Data brief: maximum gap near the Fermi level and maximum shift of a host atom of point defects in crystals that contain germanium

Calculated values of maximum gap near the Fermi level and maximum shift of a host atom are given for 9 point defects in crystals that contain germanium. The calculations used rVV10 in the unnamed plane-wave code.

```
crystal,crystal structure,defect,max. gap near the Fermi level (eV),max. shift of a host atom (Å)
Ge3SnTeSe3,Pm,"Sn-on-Ge antisite (site 2 of 3), cell of 32 atoms",0.295,0.1
GeSb2Te2S2,R3m,"Sb-on-S antisite (6-fold site), cell of 28 atoms",0.349,0.3
GeBi2Te4,R-3m,"Bi-on-Te antisite (3-fold site), cell of 28 atoms",0.410,0.1
GeBi3SbTe7,P3m1,"Sb interstitial, cell of 37 atoms",0.266,0.5
Ge4Sn4TeSe7,Pm,"Se vacancy (site 7 of 7), cell of 31 atoms",0.690,0.8
Ge2Sb2Te5,P-3m1,"Ge vacancy, cell of 35 atoms",0.471,0.4
Ge4TeSeS2,Pm,"Ge-on-Se antisite, cell of 32 atoms",0.322,0.2
GeSnTeSe,Pm,"Ge-on-Sn antisite (next to 2 Se and 1 Te), cell of 32 atoms",0.564,0.1
Ge4TeSe2S,Pm,"Ge-on-Te antisite, cell of 32 atoms",0.258,0.3
```

No clear link between the maximum gap near the Fermi level and the maximum shift of a host atom appears in these data.